**Crystals that contain tantalum: mean nearest-neighbour distance and effective electron mass**

For 12 crystals that contain tantalum, the mean nearest-neighbour distance and effective electron mass were calculated with LDA, using Quantum ESPRESSO 7.5, and the results are collected in the following table. Of the quantities listed, only the mean atomic mass is independent of the calculations, since it is fixed by the formula.

| crystal | structure | mean nearest-neighbour distance (Å) | electron mass (mₑ) | mean atomic mass (u) |
|---|---|---|---|---|
| TaCoSn | half-Heusler | 2.529 | 1.192 | 120 |
| TaBiC2 | R3m | 2.099 | 0.572 | 103 |
| TaPb2BiO6 | Fm-3m | 2.186 | 0.310 | 90 |
| Ba2TaBiO6 | Fm-3m | 2.202 | 0.743 | 76 |
| TaAgO3 | cubic perovskite | 2.115 | 0.329 | 67 |
| YTaS4 | P2/c | 2.422 | 1.271 | 66 |
| LaTaO4 | Cmc2_1 | 2.006 | 1.183 | 64 |
| Ta2O5 | Pbam | 1.842 | 0.666 | 63 |
| TaInO4 | P2/c | 1.953 | 1.022 | 60 |
| YTaO4 | P2/c | 1.966 | 1.596 | 56 |
| NaLiTa2O6 | R3 | 1.974 | 2.422 | 49 |
| ScTaO4 | P2/c | 1.942 | 1.713 | 48 |

Of the crystals listed, NaLiTa2O6 has the largest effective electron mass, at 2.422 mₑ, and TaPb2BiO6 the smallest effective electron mass, at 0.310 mₑ. The effective electron mass and the mean atomic mass move in opposite directions in most cases, though not in every pair of crystals. TaCoSn departs from this trend. Its effective electron mass is larger than that of TaAgO3 (1.192 mₑ against 0.329 mₑ), yet its mean atomic mass is higher (120 u against 67 u). Although the effective electron mass of TaCoSn (1.192 mₑ) is close to that of LaTaO4 (1.183 mₑ), their mean atomic mass differs markedly: 120 u against 64 u.